We calculate the minimum direct gaps of 8 crystals of space group R3m with GLLB-SC in GPAW, and the table below gives the results. These calculations start from structures that we relax beforehand with r2SCAN+D3(BJ). We take the mean atomic mass from the formula, not from the calculations.

```
crystal,minimum direct gap (eV),mean atomic mass (u)
MoS2,2.022,53.4
Ga2SeS,2.243,62.6
InS,1.743,73.4
GaInSe2,1.095,85.6
InSe,1.009,96.9
InSbTe2Se,0.567,114.2
InTe,0.774,121.2
CdPbTe2,1.313,143.7
```

- The minimum direct gap is largest for Ga2SeS, at 2.243 eV, and smallest for InSbTe2Se, at 0.567 eV.
- As a tendency, the table pairs a larger minimum direct gap with a lower mean atomic mass.
- CdPbTe2 and InSe go against this tendency: CdPbTe2 has the larger minimum direct gap (1.313 eV against 1.009 eV), yet its mean atomic mass is higher, 143.7 u against 96.9 u.
- Averaged over the 3 crystals that contain sulfur, the minimum direct gap is 2.003 eV, against 0.952 eV for the remaining crystals.